**Selenium-doped crystals: distance to the site's neighbours and gap between filled and empty levels**

Listed below are the distance to the site's neighbours and gap between filled and empty levels of 6 selenium-doped crystals. All values were calculated with PBEsol using the unnamed plane-wave code.

| crystal | crystal structure | defect | mean distance to neighbours (Å) | gap between filled and empty levels (eV) |
|---|---|---|---|---|
| SiO2 | I-42d | Se-doped, cell of 24 atoms | 2.239 | 4.1 |
| ZnGeO3 | R3c | Se-doped, cell of 40 atoms | 2.278 | 0.7 |
| ZnI2 | – | Se-doped, sheet, cell of 36 atoms | 2.386 | 0.6 |
| InN | rock salt | Se-doped, cell of 32 atoms | 2.569 | 0.0 |
| SiGe | zinc blende | Se-doped, cell of 54 atoms | 2.582 | 0.0 |
| BaSrCd4P4 | C2/m | Se-doped, cell of 30 atoms | 2.848 | 0.0 |

The gap between filled and empty levels mostly decreases as the distance to the site's neighbours increases.